## Crystals of space group I4_1/amd: band gap and effective hole mass

This table lists band gap and effective hole mass for 6 crystals of space group I4_1/amd, all calculated with SCAN in VASP 6.6.1.

| crystal | band gap (eV) | hole mass (mₑ) |
|---|---|---|
| SnO2 | 2.244 | 3.027 |
| SiO2 | 7.159 | 2.417 |
| AgReS4 | 1.397 | 1.810 |
| LiInO2 | 2.497 | 0.946 |
| TlReS4 | 0.824 | 0.696 |
| NaReS4 | 0.467 | 0.609 |

There's a general trend here: the larger the band gap, the larger the effective hole mass, more or less. SiO2 and SnO2 don't follow the trend. The band gap of SiO2 is 7.159 eV, that of SnO2 2.244 eV, yet SiO2 has the smaller effective hole mass: 2.417 mₑ against 3.027 mₑ. Of all the crystals listed, SiO2 comes out with the largest band gap, 7.159 eV, while NaReS4 has the smallest, 0.467 eV. Take the 3 crystals that contain rhenium: mean band gap 0.896 eV. The others: mean band gap 3.967 eV.